Selected crystals of two elements and their calculated formation energy, Poisson's ratio, Young's modulus and elastic constant C44

This table gives calculated values of the formation energy, Poisson's ratio, Young's modulus and elastic constant C44 for 8 crystals of two elements. The calculations used optB86b-vdW and were carried out in VASP.

\begin{tabular}{lrrrr}
\hline
crystal & formation energy (eV/atom) & Poisson's ratio & Young's modulus (GPa) & C44 (GPa) \\
\hline
VC (rock salt) & -0.532 & 0.216 & 539.0 & 193.9 \\
CuIr (P4/mmm) & 0.273 & 0.360 & 201.6 & 102.2 \\
AlPt7 (Fm-3m) & -0.336 & 0.375 & 190.0 & 81.3 \\
GaAs (zinc blende) & -0.315 & 0.241 & 100.7 & 51.7 \\
ThSn3 (Cu3Au type) & -0.502 & 0.307 & 85.5 & 44.5 \\
ThBi (CsCl type) & -0.595 & 0.330 & 81.1 & 35.8 \\
TaGe (rock salt) & 0.115 & 0.326 & 165.0 & 26.7 \\
SnSb (rock salt) & -0.036 & 0.292 & 68.1 & 15.3 \\
\hline
\end{tabular}

The highest Young's modulus in the table belongs to VC, with 539.0 GPa. The lowest Young's modulus is that of SnSb, with 68.1 GPa. A higher elastic constant C44 is, for the most part, accompanied by a higher Young's modulus. ThSn3 and TaGe do not follow the tendency. The elastic constant C44 is 44.5 GPa for ThSn3 and 26.7 GPa for TaGe, so higher for ThSn3, while the Young's modulus of ThSn3 (85.5 GPa) is lower than that of TaGe (165.0 GPa).